# Density of states near the Fermi level and work function of sheets that contain sulfur

This table presents the density of states near the Fermi level and work function of 8 sheets that contain sulfur. The values were computed with PBEsol using CP2K. The underlying structures are those obtained from an earlier relaxation with PBE+D3(BJ).

```
crystal            form  DOS within 0.2 eV of the Fermi level (states/eV per atom)  work function (eV)
TaS2       single layer                                                        0.7                 6.0
ReWMo2S8       2 layers                                                        0.4                 4.3
NbWSe2S2       2 layers                                                        0.4                 5.6
TiMoS4         2 layers                                                        0.5                 6.3
NbWS4          3 layers                                                        0.5                 6.0
TaMoSe2S2  single layer                                                        0.6                 5.7
NbMoS4     single layer                                                        0.5                 6.1
ReSeS          2 layers                                                        0.6                 4.1
```

The values of the work function and the density of states near the Fermi level vary independently of each other in this table, as far as can be seen. Of all the entries, TiMoS4 shows the largest work function (6.3 eV) and ReSeS the smallest (4.1 eV).